Listed below are 14 crystals that contain phosphorus together with their density, band gap and volume per atom, as calculated in the unnamed code at the r2SCAN+D3(BJ)-ATM level.

| crystal | density (g/cm³) | band gap (eV) | volume per atom (Å³) |
|---|---|---|---|
| MoP (WC type) | 7.38 | 0.0 | 14.280 |
| In7As6P (R3) | 5.49 | 0.3 | 27.752 |
| SrHgPI (Pmm2) | 5.47 | 1.1 | 33.860 |
| CdSnAsP (R3m) | 5.22 | 0.0 | 26.797 |
| GaInSbP (R3m) | 5.18 | 0.0 | 27.015 |
| Ga4SbAsP2 (I-4) | 4.95 | 1.2 | 22.524 |
| TaPBr8 (P2/m) | 4.82 | 0.4 | 29.321 |
| InP (wurtzite) | 4.75 | 1.2 | 25.477 |
| GaInP2 (P-4m2) | 4.52 | 1.4 | 22.654 |
| GaBPN (P3m1) | 4.45 | 0.8 | 11.699 |
| BaSnP2O8 (C2/m) | 4.40 | 4.9 | 14.023 |
| SrCaZn4P4 (C2/m) | 4.37 | 1.1 | 19.484 |
| AlGa2InP4 (Amm2) | 3.93 | 1.5 | 21.423 |
| AlInP2 (P-4m2) | 3.72 | 1.9 | 22.727 |

As a general trend, a crystal with a higher density tends to have a smaller band gap. Compare Ga4SbAsP2 with GaBPN. The density is 4.95 g/cm³ for Ga4SbAsP2 and 4.45 g/cm³ for GaBPN, so Ga4SbAsP2 has the higher density, but its band gap is larger: 1.2 eV against 0.8 eV. The tendency fails too for GaInP2 relative to SrCaZn4P4. The density of GaInP2 is higher (4.52 g/cm³ and 4.37 g/cm³ respectively), but its band gap is larger (1.4 eV and 1.1 eV respectively). Compare BaSnP2O8 and SrCaZn4P4: their densities are almost equal, at 4.40 g/cm³ and 4.37 g/cm³, whereas their band gaps differ markedly, at 4.9 eV and 1.1 eV. Calculations of this kind do not show whether all of these crystals can actually be made, and some of them exist only on paper.